### Table of mean nearest-neighbour distance and density for crystals of space group P4/mmm

Using UPET, the mean nearest-neighbour distance and density of 19 crystals of space group P4/mmm were calculated with PET-MAD-S 1.6. The results are tabulated below. The mean atomic mass was obtained from the formula, not from the calculations.

| crystal | mean atomic mass (u) | mean nearest-neighbour distance (Å) | density (g/cm³) |
|---|---|---|---|
| SnPbB12 | 33 | 1.8805 | 5.22 |
| MgCdF4 | 35 | 2.2020 | 5.11 |
| ZrTiC2 | 41 | 2.2709 | 5.74 |
| Sr2Ti3PbO9 | 45 | 2.1125 | 6.19 |
| La3Ti2AlO9 | 46 | 2.0795 | 6.46 |
| Nb2CN | 53 | 2.2301 | 7.92 |
| Al4Ni3Pt | 60 | 2.5084 | 7.99 |
| RbHf2GaO6 | 61 | 2.0617 | 6.95 |
| Zr2Fe4SnC | 67 | 2.5277 | 8.51 |
| Cd2SO | 68 | 2.5185 | 6.77 |
| Mg3ScAg4 | 69 | 2.8858 | 6.14 |
| TaAl4W | 79 | 2.6904 | 8.46 |
| CsBr2Cl | 82 | 2.7743 | 2.84 |
| HfNbGe2 | 104 | 2.6567 | 9.20 |
| Cs2CdPbBr6 | 106 | 3.0329 | 4.64 |
| Ga2Pt | 112 | 2.5241 | 10.99 |
| WMo3 | 118 | 2.7414 | 12.34 |
| TaCo2Ir | 123 | 2.6265 | 15.82 |
| HgPbTeS | 142 | 2.9531 | 8.34 |

At the top of the range in mean nearest-neighbour distance stands Cs2CdPbBr6 with 3.0329 Å. At the bottom stands SnPbB12 with 1.8805 Å. Where the mean nearest-neighbour distance is larger, the mean atomic mass is usually higher too. One exception is given by ZrTiC2 and RbHf2GaO6, with values of mean nearest-neighbour distance of 2.2709 Å and 2.0617 Å and values of mean atomic mass of 41 u and 61 u. Here the crystal with the larger mean nearest-neighbour distance, ZrTiC2, has the lower mean atomic mass. Although the mean nearest-neighbour distance is almost equal for Al4Ni3Pt (2.5084 Å) and Ga2Pt (2.5241 Å), the mean atomic mass differs clearly, at 60 u against 112 u.